**Calculated density of states near the Fermi level and mean nearest-neighbour distance of crystals that contain aluminium**

The table below gives the calculated density of states near the Fermi level and mean nearest-neighbour distance of 6 crystals that contain aluminium, obtained with PBEsol in VASP. Note on the columns: the mean atomic mass is taken from the formula, not calculated.

```json
[
  {"crystal": "Ti2NbAl5", "structure": "P4/mmm", "DOS within 0.2 eV of the Fermi level (states/eV per atom)": 0.5, "mean atomic mass (u)": 40.4, "mean nearest-neighbour distance (Å)": 2.76},
  {"crystal": "Ti4Al3Si", "structure": "Cmmm", "DOS within 0.2 eV of the Fermi level (states/eV per atom)": 0.7, "mean atomic mass (u)": 37.6, "mean nearest-neighbour distance (Å)": 2.75},
  {"crystal": "LaTiAl4", "structure": "P6/mmm", "DOS within 0.2 eV of the Fermi level (states/eV per atom)": 0.6, "mean atomic mass (u)": 49.1, "mean nearest-neighbour distance (Å)": 2.75},
  {"crystal": "Al2Mo5", "structure": "R-3m", "DOS within 0.2 eV of the Fermi level (states/eV per atom)": 0.6, "mean atomic mass (u)": 76.2, "mean nearest-neighbour distance (Å)": 2.61},
  {"crystal": "AlCuAg", "structure": "I4mm", "DOS within 0.2 eV of the Fermi level (states/eV per atom)": 0.2, "mean atomic mass (u)": 66.1, "mean nearest-neighbour distance (Å)": 2.59},
  {"crystal": "TiTaAlC", "structure": "P-6m2", "DOS within 0.2 eV of the Fermi level (states/eV per atom)": 0.3, "mean atomic mass (u)": 67.0, "mean nearest-neighbour distance (Å)": 2.30}
]
```

At the top end, Ti2NbAl5 reaches a mean nearest-neighbour distance of 2.76 Å, and at the bottom end TiTaAlC has 2.30 Å. On the whole, the mean atomic mass is lower where the mean nearest-neighbour distance is larger. Compare Ti2NbAl5 and Ti4Al3Si: 2.76 Å against 2.75 Å for the mean nearest-neighbour distance, but 40.4 u against 37.6 u for the mean atomic mass, so the mean atomic mass of Ti2NbAl5 is higher despite its larger mean nearest-neighbour distance.